**Calculated formation energy and volume per atom of crystals that contain cobalt**

For 15 crystals that contain cobalt, we collect here the formation energy and volume per atom as obtained from PET-OMat-S calculations carried out in UPET. The mean atomic mass listed in the table follows from the formula alone and was not computed.

| crystal | structure | formation energy (eV/atom) | volume per atom (Å³) | mean atomic mass (u) |
|---|---|---|---|---|
| CoCuAuPt | Pmm2 | -0.004 | 14.2 | 128.63 |
| TaCoRuMo | Pmmm | -0.054 | 14.5 | 109.23 |
| CoPt3Si2Ge2 | P4mm | -0.376 | 14.8 | 105.70 |
| CoAgSn | I4/mmm | 0.204 | 17.2 | 95.17 |
| CoPtSiGe | P2_1/m | -0.494 | 14.3 | 88.68 |
| NbCoRuMo | Pmmm | 0.005 | 14.5 | 87.21 |
| CoMo3 | R-3m | 0.213 | 14.7 | 86.70 |
| Co2Sb | P4/nmm | 0.074 | 14.6 | 79.88 |
| Ti2TaCo8W | P3m1 | -0.203 | 12.2 | 77.67 |
| Co3Rh | P-6m2 | 0.039 | 11.8 | 69.93 |
| Co2Cu3 | Immm | 0.160 | 11.5 | 61.70 |
| FeCo | R-3m | 0.057 | 11.3 | 57.39 |
| AlCo4Si3Ge4 | I-42m | -0.276 | 14.2 | 53.12 |
| FeCo3Si2 | C2/m | -0.357 | 10.7 | 48.14 |
| CoNiB | Ima2 | -0.239 | 8.7 | 42.81 |

On the whole, the volume per atom is larger where the mean atomic mass is higher, although the trend is not strict. Among the departures from this tendency is CoCuAuPt. Its mean atomic mass of 128.63 u exceeds the 86.70 u of CoMo3, whereas its volume per atom (14.2 Å³) is smaller than the 14.7 Å³ found for CoMo3. Of all entries, CoAgSn shows the largest volume per atom and CoNiB the smallest.